We calculated the minimum direct gap and effective hole mass of 7 sheets that contain selenium with PBE, using CP2K, and the results are collected in the table. The structures used here were not relaxed with the same method. They had been relaxed earlier with r2SCAN+D3(BJ).

```
crystal            form  minimum direct gap (eV)  hole mass (mₑ)
Zr2HfSe6       3 layers                    1.198             0.2
HfSeS          2 layers                    1.046             0.2
W2TeSe3        2 layers                    1.296             0.4
WMo2Se3S3  single layer                    1.612             0.5
PtSn2Se5S  single layer                    1.634             0.6
W3SeS5         2 layers                    1.489             1.0
WMoSe2S2       2 layers                    1.578             1.1
```

The minimum direct gap spans from 1.046 eV for HfSeS up to 1.634 eV for PtSn2Se5S. On the whole, crystals with a larger minimum direct gap also have a larger effective hole mass, though the pattern is not without exceptions. One exception is WMo2Se3S3 compared with W3SeS5. Although the minimum direct gap of WMo2Se3S3 is larger, at 1.612 eV against 1.489 eV, its effective hole mass of 0.5 mₑ is smaller than the 1.0 mₑ of W3SeS5. Grouping by whether they contain tungsten, we find a mean minimum direct gap of 1.494 eV for the 4 that do and 1.293 eV for those that do not.